# Crystals of space group R3 that contain silicon: density and elastic constant C12

For 7 crystals of space group R3 that contain silicon, density and elastic constant C12 were calculated with GFN1-xTB using tblite and are tabulated below.

| crystal | density (g/cm³) | C12 (GPa) |
|---|---|---|
| Co3IrSi4 | 8.1 | 137 |
| Co6PdPtSi8 | 7.4 | 132 |
| Co6NiPtSi8 | 7.1 | 126 |
| Co3PdSi4 | 6.7 | 136 |
| Co3RhSi4 | 6.7 | 135 |
| Si6Ge7Sn | 4.0 | 52 |
| Si5SnC6 | 4.0 | 121 |

Crystals with a higher elastic constant C12 mostly have a higher density. Compared with Co6PdPtSi8, Co3PdSi4 has the higher elastic constant C12 (136 GPa against 132 GPa), yet its density of 6.7 g/cm³ is lower than the 7.4 g/cm³ of Co6PdPtSi8.